The table lists 21 lead-doped crystals with their density of states near the Fermi level, change in volume per atom and substitution energy, calculated with PBEsol in the unnamed code.

| crystal | crystal structure | defect | DOS within 0.4 eV of the Fermi level (states/eV per atom) | change in volume (%) | substitution energy (eV) |
|---|---|---|---|---|---|
| FeCo2Si | Heusler | Pb-doped, cell of 32 atoms | 1.05 | 3.28 | 3.6 |
| Ga4SbAs2N | Pmm2 | Pb-doped, cell of 32 atoms | 0.08 | 2.49 | 0.2 |
| Ti5Ga4 | P6_3/mcm | Pb-doped, cell of 36 atoms | 1.01 | 1.89 | 0.8 |
| MoP | WC type | Pb-doped, cell of 36 atoms | 0.43 | 3.28 | 6.1 |
| Sr6TaO8 | Fm-3m | Pb-doped, cell of 30 atoms | 0.09 | 1.35 | 2.5 |
| In4Te3 | R-3m | Pb-doped, cell of 28 atoms | 0.41 | 1.20 | −0.1 |
| GaCuTe2 | R3m | Pb-doped, cell of 28 atoms | 0.27 | 5.57 | 1.1 |
| InNi3Sn2 | P6/mmm | Pb-doped, cell of 36 atoms | 0.46 | 0.49 | 0.7 |
| Ta2VC3 | Immm | Pb-doped, cell of 30 atoms | 0.38 | 2.67 | 8.2 |
| Ca2NiH4 | Cmmm | Pb-doped, cell of 28 atoms | 0.29 | 1.24 | 1.4 |
| TiAl | P4/mmm | Pb-doped, cell of 32 atoms | 0.86 | 1.54 | 0.9 |
| ZrTi4N5 | C2/m | Pb-doped, cell of 30 atoms | 0.39 | 4.67 | 8.5 |
| YPt2Ge2 | Cmme | Pb-doped, cell of 30 atoms | 0.50 | 1.55 | 1.4 |
| Ti2O3 | R-3c | Pb-doped, cell of 40 atoms | 0.54 | 3.00 | 5.6 |
| CuSn2Sb3 | Cc | Pb-doped, cell of 36 atoms | 0.20 | 0.49 | 0.4 |
| CaSb2 | Cmcm | Pb-doped, cell of 24 atoms | 0.31 | 0.79 | 0.3 |
| Pd9Sn2Bi | P4/mmm | Pb-doped, cell of 24 atoms | 0.35 | 0.81 | 1.0 |
| Cr2WP3 | P-6m2 | Pb-doped, cell of 24 atoms | 0.61 | 7.08 | 6.4 |
| Ta2NbN3 | P3 | Pb-doped, cell of 36 atoms | 0.15 | 1.71 | 5.4 |
| InPd3 | I4/mmm | Pb-doped, cell of 32 atoms | 0.54 | 0.58 | 0.7 |
| Zr5Ga3O | P6_3/mcm | Pb-doped, cell of 36 atoms | 0.62 | 1.06 | 2.2 |

Comparing any two crystals, the one with the higher substitution energy usually has the larger change in volume per atom too. The tendency does not hold for Pb-doped Zr5Ga3O and Pb-doped Ga4SbAs2N. Although Pb-doped Zr5Ga3O has the higher substitution energy, 2.2 eV compared with 0.2 eV, its change in volume per atom of 1.06 % is smaller than the 2.49 % of Pb-doped Ga4SbAs2N.

The substitution energy ranges from −0.1 eV for Pb-doped In4Te3 to 8.5 eV for Pb-doped ZrTi4N5. Averaged over the 3 crystals that contain tantalum, the substitution energy is 5.4 eV. For the remaining crystals the mean is 2.3 eV.

The defects considered are neutral. Atoms removed or added are exchanged with the pure elements.